Sheets that contain selenium: effective electron mass, electron affinity, effective hole mass and ionisation energy

Take 8 sheets that contain selenium. Their effective electron mass, electron affinity, effective hole mass and ionisation energy, as listed below, were obtained from r2SCAN+rVV10 calculations in VASP. Before these calculations, the crystal structures had been relaxed. The method for that was r2SCAN+D3(BJ).

| crystal | form | electron mass (mₑ) | electron affinity (eV) | hole mass (mₑ) | ionisation energy (eV) |
|---|---|---|---|---|---|
| Hf2Se3S | single layer | 0.37 | 5.04 | 0.2 | 6.03 |
| HfSeS | 2 layers | 0.51 | 5.05 | 0.2 | 6.17 |
| Hf2Sn2Se5S3 | single layer | 0.64 | 5.15 | 0.3 | 6.36 |
| WSeS | single layer | 0.31 | 3.77 | 0.4 | 5.60 |
| BiSbTe2Se | 2 layers | 0.10 | 4.47 | 0.4 | 5.16 |
| Mo2SeS3 | 2 layers | 0.50 | 4.07 | 1.0 | 5.24 |
| AgSbP2Se6 | 2 layers | 0.51 | 4.12 | 1.0 | 5.56 |
| In2TeSe | 2 layers | 0.17 | 4.24 | 2.3 | 5.56 |

Put the effective electron mass next to the ionisation energy. Where the effective electron mass is larger, the ionisation energy is mostly higher as well. Not every pair follows this. For AgSbP2Se6, the effective electron mass is 0.51 mₑ, above the 0.37 mₑ of Hf2Se3S. But the ionisation energy of AgSbP2Se6 is 5.56 eV, which is lower than the 6.03 eV of Hf2Se3S. 5 of the crystals contain sulfur. Their average effective electron mass comes to 0.47 mₑ. The other crystals average 0.26 mₑ.